Results for crystals of two elements: Fermi velocity and density of states near the Fermi level

For 8 crystals of two elements I computed the Fermi velocity and density of states near the Fermi level with WC in GPAW. The table gives the results. Before these calculations, the structures were relaxed with PBE. Unlike the other columns, the mean atomic mass follows directly from the formula.

| crystal | structure | mean Fermi velocity (×10⁵ m/s) | mean atomic mass (u) | DOS within 0.2 eV of the Fermi level (states/eV per atom) |
|---|---|---|---|---|
| TaSi | I4_1md | 2.4 | 104.52 | 0.831 |
| FeB | Cmcm | 2.7 | 33.33 | 0.790 |
| CrTe | NiAs type | 2.9 | 89.80 | 1.259 |
| TiGa3 | I4/mmm | 5.4 | 64.26 | 0.373 |
| TaW | Cmmm | 6.3 | 182.39 | 0.762 |
| TaSi | I-4m2 | 6.3 | 104.52 | 0.528 |
| GaSn | NiAs type | 11.1 | 94.22 | 0.476 |
| ZnAu | CsCl type | 15.3 | 131.18 | 0.231 |

ZnAu has the highest Fermi velocity in the table (15.3 ×10⁵ m/s), and TaSi (I4_1md) has the lowest Fermi velocity (2.4 ×10⁵ m/s). Broadly, the Fermi velocity falls as the density of states near the Fermi level rises across the table, though not in every case. TaW and TiGa3 go against this. TaW has the higher density of states near the Fermi level of the two (0.762 states/eV per atom against 0.373 states/eV per atom), but its Fermi velocity of 6.3 ×10⁵ m/s is higher than the 5.4 ×10⁵ m/s of TiGa3.